**Films that contain nitrogen: ionisation energy and minimum direct gap**

The table below lists the ionisation energy and minimum direct gap of 12 films that contain nitrogen, all calculated with PBE in SIESTA 5.4.2. The crystal structures were relaxed beforehand with PBEsol, a different method from the one used for these values.

| crystal | crystal structure | film | ionisation energy (eV) | minimum direct gap (eV) |
|---|---|---|---|---|
| ScInN2(11-20) | R-3m | 6.5 Å | 4.05 | 0.42 |
| YScAlN3(11-20) | P3m1 | 4.8 Å | 3.16 | 0.63 |
| Y2ScInN4(010) | C2/m | 6.7 Å | 3.36 | 0.92 |
| B2PN(11-20) | R3m | 8.7 Å | 4.70 | 0.95 |
| NaScZn4N4(100) | P2/m | 11.5 Å | 3.25 | 1.02 |
| YAl2InN4(11-20) | R3m | 4.7 Å | 4.13 | 1.06 |
| Si3N4(0001) | P6_3/m | 4.4 Å | 5.78 | 1.30 |
| GaN(110) | zinc blende | 15.9 Å | 5.63 | 1.66 |
| ZnGeN2(100) | Pna2_1 | 5.4 Å | 5.46 | 1.81 |
| Ga2PN(100) | Pmn2_1 | 7.0 Å | 5.45 | 2.07 |
| ZnSiN2(100) | Pna2_1 | 10.5 Å | 5.45 | 2.17 |
| BaCSNCl(010) | P2_1/m | 9.2 Å | 5.60 | 4.11 |

Sorted from the highest ionisation energy to the lowest ionisation energy, the list starts with Si3N4(0001) at 5.78 eV and ends with YScAlN3(11-20) at 3.16 eV. If you compare two crystals from the table, the one with the higher ionisation energy usually also has the larger minimum direct gap. An example that breaks the trend is Si3N4(0001), which has a higher ionisation energy than ZnSiN2(100) (5.78 eV and 5.45 eV) but a minimum direct gap that is smaller (1.30 eV and 2.17 eV). Averaged over the 4 crystals that contain scandium, the ionisation energy is 3.46 eV. For the remaining crystals the average is 5.28 eV.